### Mean nearest-neighbour distance, estimated Vickers hardness and minimum direct gap across a set of crystals that contain arsenic

The table lists 9 crystals that contain arsenic together with their mean nearest-neighbour distance, estimated Vickers hardness and minimum direct gap, as calculated with r2SCAN+rVV10 in the unnamed code.

```
crystal     structure  mean nearest-neighbour distance (Å)  estimated Vickers hardness (GPa)  minimum direct gap (eV)
Al3As2P          Imm2                                 2.40                              7.06                      1.9
GaAlAs2         P-4m2                                 2.45                              6.94                      1.6
AlGaSbAs          R3m                                 2.50                              5.90                      0.9
In3As2P          Imm2                                 2.58                              4.58                      0.4
GaInAs2          Amm2                                 2.50                              5.48                      0.4
GaInAs2         P-4m2                                 2.51                              5.44                      0.4
In4As3P          Amm2                                 2.59                              4.51                      0.3
In6SbAs2P3       P31m                                 2.59                              4.39                      0.3
GaInAs2           R3m                                 2.49                              5.36                      0.2
```

None of the other crystals reaches the estimated Vickers hardness of Al3As2P, which is 7.06 GPa, and none goes below that of In6SbAs2P3, which is 4.39 GPa. On the whole, the estimated Vickers hardness goes down as the mean nearest-neighbour distance goes up, although some crystals may not fit the trend. A case that breaks the pattern is AlGaSbAs next to GaInAs2 (R3m). Its mean nearest-neighbour distance is larger, 2.50 Å compared with 2.49 Å, and still its estimated Vickers hardness is higher, 5.90 GPa compared with 5.36 GPa. For the 6 crystals that contain indium, the estimated Vickers hardness comes to 4.96 GPa on average, against 6.63 GPa for the remaining ones.